We calculated the formation energy and mean nearest-neighbour distance of 16 crystals of four elements. The method was PET-OMat-S, and the program was UPET. The results fill the table below.

```
crystal       structure  formation energy (eV/atom)  mean nearest-neighbour distance (Å)
Fe3CoNi4B4         Amm2                       −0.26                               2.1205
TaNb2VN4          P-6m2                       −1.14                               2.1861
TaAlSiC             R3m                       −0.17                               2.2577
Cs2Sn2Br3Cl3       P4mm                       −1.49                               3.0672
TiNbAl2Co4         Pmm2                       −0.28                               2.5045
HgPb2Te2Se         I4mm                       −0.29                               3.0534
HfTi2TaSi4         Pmm2                       −0.43                               2.6052
Al4CoAs4Se          R3m                       −0.37                               2.4532
AlIn3AsP3            Pm                       −0.31                               2.4907
Sn4TeSe2S          Pmmm                       −0.38                               2.9948
K2BiSbTe4          C2/m                       −0.58                               3.2429
MnFeCoNi9          P4mm                       −0.07                               2.4798
TaNb2V3N6            Pm                       −1.15                               2.1178
Ba2Mg3Zr2Co2       P2/m                        0.11                               2.8301
ScInAsN            P3m1                       −0.59                               2.3044
LaTa2AlS8            Cm                       −1.10                               2.3407
```

Ba2Mg3Zr2Co2 has the highest formation energy in the table, at 0.11 eV/atom. Cs2Sn2Br3Cl3 has the lowest, at −1.49 eV/atom. There is no obvious pattern between the mean nearest-neighbour distance and the formation energy in these data.